Computed density and volume per atom for crystals that contain nickel

We calculated the density and volume per atom of 8 crystals that contain nickel with SevenNet-l3i5 as implemented in SevenNet 0.13.0, and the table that follows reports the values obtained. The mean atomic mass in the table is not a result of the calculations but follows directly from the chemical formula.

```
crystal              density (g/cm³)  mean atomic mass (u)  volume per atom (Å³)
AlNi6Ge (P4/mmm)                8.30                    56                  11.3
CoNiSi2Ge2 (R-3m)               6.36                    53                  13.9
NiIr11 (P-6m2)                 20.94                   181                  14.4
Co2Ni2RuSi10 (R-3m)             5.09                    41                  13.4
Ca6Ti2CoNiO12 (R32)             3.95                    29                  12.3
NiPt (Pmmn)                    15.83                   127                  13.3
NiP3 (Im-3)                     4.21                    38                  14.9
YAl2Ni (Cmcm)                   4.68                    50                  17.9
```

The calculated volume per atom reaches its largest value for YAl2Ni, namely 17.9 Å³, and its smallest for AlNi6Ge, namely 11.3 Å³. Sorting the crystals by density does not bring their volume per atom into any recognizable order. To obtain the density in g/cm³, the mean atomic mass in u is divided by the volume per atom in Å³, and the quotient is multiplied by 1.6605.